Electron affinity, surface energy relative to the bulk and H2 and minimum direct gap of films with (001) faces that contain germanium

For 7 films with (001) faces that contain germanium, the electron affinity, surface energy relative to the bulk and H2 and minimum direct gap given here were calculated with PBE, using CP2K.

```
crystal,crystal structure,film,electron affinity (eV),surface energy against bulk and H2 (J/m²),minimum direct gap (eV)
Si3Ge(001),C2/m,"13.4 Å, H-capped",3.5,0.4,1.2
Ge(001),diamond,"4.3 Å, H-capped",3.4,0.6,2.0
SiGe7(001),C2/m,"8.0 Å, H-capped",3.1,0.4,1.2
SiGe2Sn(001),C2/m,"7.1 Å, H-capped",3.8,0.5,1.0
SiGeSn2(001),C2/m,"15.0 Å, H-capped",4.2,0.8,0.3
SiGeSn(001),C2/m,"10.6 Å, H-capped",4.0,0.6,0.8
Ge5Sn(001),C2/m,"10.7 Å, H-capped",4.1,0.6,0.5
```

Where the minimum direct gap is larger, the electron affinity is mostly smaller. For Ge(001) (minimum direct gap 2.0 eV, electron affinity 3.4 eV) and SiGe7(001) (minimum direct gap 1.2 eV, electron affinity 3.1 eV), the tendency fails: the larger minimum direct gap belongs to Ge(001), yet its electron affinity is larger.